**Table of mean nearest-neighbour distance and work function for films that contain copper**

The table lists the mean nearest-neighbour distance and work function of 10 films that contain copper, calculated with PBE+D3 in CP2K 2026.2.

<table>
<tr><th>crystal</th><th>crystal structure</th><th>film</th><th>mean nearest-neighbour distance (Å)</th><th>work function (eV)</th></tr>
<tr><td>CuAuSn2(10-10)</td><td>–</td><td>8 Å, Sn at the surface</td><td>2.668</td><td>4.181</td></tr>
<tr><td>MgAl2Cu(010)</td><td>Cmcm</td><td>4.6 Å</td><td>2.564</td><td>3.740</td></tr>
<tr><td>Cu2SeBr(11-20)</td><td>R3m</td><td>3.9 Å</td><td>2.329</td><td>5.563</td></tr>
<tr><td>CuAuSnSb(10-10)</td><td>–</td><td>8 Å, Sb at the surface</td><td>2.653</td><td>4.893</td></tr>
<tr><td>CuBi(11-20)</td><td>NiAs type</td><td>8.7 Å</td><td>2.641</td><td>4.181</td></tr>
<tr><td>Sr2CuO3(001)</td><td>Immm</td><td>19.1 Å</td><td>2.157</td><td>2.056</td></tr>
<tr><td>InCuAuSn(10-10)</td><td>–</td><td>8 Å, In at the surface</td><td>2.679</td><td>3.930</td></tr>
<tr><td>LaCuSb2(100)</td><td>P4/nmm</td><td>4.4 Å</td><td>2.803</td><td>4.134</td></tr>
<tr><td>MgCuO2(001)</td><td>–</td><td>8 Å, Cu at the surface</td><td>2.081</td><td>5.199</td></tr>
<tr><td>CuAgAuSn(10-10)</td><td>–</td><td>8 Å, Ag at the surface</td><td>2.620</td><td>4.350</td></tr>
</table>

At the extremes of mean nearest-neighbour distance stand LaCuSb2(100) with 2.803 Å and MgCuO2(001) with 2.081 Å. The mean nearest-neighbour distance does not follow the work function in any clear way here.